Values of volumes per atom for 18 crystals of space group Imm2 that contain antimony are given below. They were calculated with GPAW 26.7.0 at the r2SCAN level. The atomic mass column is taken from the formula. It was not calculated.

```
crystal      mean atomic mass (u)  volume per atom (Å³)
Al3Sb2N                     56.41                 21.18
B3Sb2As                     58.48                 16.48
AlGa2SbAs2                  73.01                 24.87
Al2InSbAs2                  73.40                 26.65
GaSbTeS2                    76.64                 30.87
AlGa2Sb2As                  80.81                 26.80
AlGa4Sb3As2                 82.10                 26.34
Ga2InSbAs2                  87.64                 26.49
In3SbP2                     88.03                 28.43
AlIn2SbAs2                  88.04                 28.53
AlGa4Sb5                    91.47                 28.84
AlIn2Sb2As                  95.84                 30.51
In5Sb3P2                   100.13                 30.87
GaIn2Sb2As                 102.97                 30.53
AlIn2Sb3                   103.65                 33.00
Ga3In2Sb5                  104.76                 31.06
GaIn2Sb3                   110.77                 32.72
GaIn4Sb5                   113.78                 33.58
```

- A higher mean atomic mass tends to go with a larger volume per atom. This is a tendency, not a strict rule.
- Compare AlIn2SbAs2 with GaSbTeS2. The mean atomic mass is 88.04 u for AlIn2SbAs2 and 76.64 u for GaSbTeS2. The volume per atom is 28.53 Å³ for AlIn2SbAs2 and 30.87 Å³ for GaSbTeS2, so AlIn2SbAs2 has the smaller volume per atom despite its higher mean atomic mass.
- For GaIn4Sb5 the volume per atom is 33.58 Å³, the largest value here. For B3Sb2As it is 16.48 Å³, the smallest value.
- The 11 crystals that contain indium have a mean volume per atom of 30.22 Å³. The others have a mean of 25.05 Å³.

These calculations do not tell us whether each crystal can be made. Some of them exist only on paper.